Listed below are 11 crystals that contain selenium with their band gaps. These are calculated values, obtained with HSE06@PBE in GPAW. The crystal structures had been relaxed beforehand with PBEsol. I should add that the mean atomic mass comes from the formula, not from the calculations.

```
crystal            mean atomic mass (u)  band gap (eV)
Pb3Se2S (P-3m1)                  135.27           0.57
SrPb3Se4 (Pm-3m)                 128.14           0.75
Cd3HgSe3S (R3m)                  100.85           1.09
YTaSe4 (P2/c)                     97.62           1.36
Zn3CdTeSe3 (Cm)                   84.13           1.21
Zn2CdHgSe2S2 (Pm)                 83.23           1.35
CaZnTeSe (R3m)                    78.01           1.37
MgZn2Se3 (P3m1)                   65.33           2.55
CaZnSeS (R3m)                     54.12           2.57
Na3PSe4 (P-42_1c)                 51.98           1.92
MgSe (NiAs type)                  51.64           3.43
```

The band gap is largest for MgSe and smallest for Pb3Se2S, at 3.43 eV and 0.57 eV. The band gap and the mean atomic mass tend to move in opposite directions: crystals with a larger band gap mostly show a lower mean atomic mass. For YTaSe4 and Zn3CdTeSe3 the tendency is reversed. The band gap is 1.36 eV for YTaSe4 and 1.21 eV for Zn3CdTeSe3, while the mean atomic mass is 97.62 u and 84.13 u, so that the mean atomic mass of YTaSe4 is higher despite its larger band gap.